**Computed effective hole mass and band gap of crystals that contain oxygen**

I ran PBE calculations in FLEUR MaX-R8.1 for 7 crystals that contain oxygen, and the table gives the resulting effective hole mass and band gap. For clarity, the mean atomic mass is derived from the formula and is not a calculated result.

```
crystal   structure  hole mass (mₑ)  mean atomic mass (u)  band gap (eV)
AgBiO2         R-3m            1.56                  87.2          0.946
ScBiSeO2       Cmcm            0.49                  73.0          0.951
NaAu3O2       P-3m1            0.61                 107.6          1.368
TiO2       P4_2/mnm            3.31                  26.6          1.834
Rh2O3          R-3c            2.21                  50.8          0.570
NaLiV2O4      P-3m1            0.95                  24.5          0.816
CaPbO2         Pmma            0.37                  69.8          1.528
```

Comparing the effective hole mass with the band gap across the table, no consistent relation emerges. Of the crystals listed, TiO2 has the largest band gap, at 1.834 eV, while Rh2O3 has the smallest, at 0.570 eV. Band gaps calculated with PBE are usually smaller than measured ones.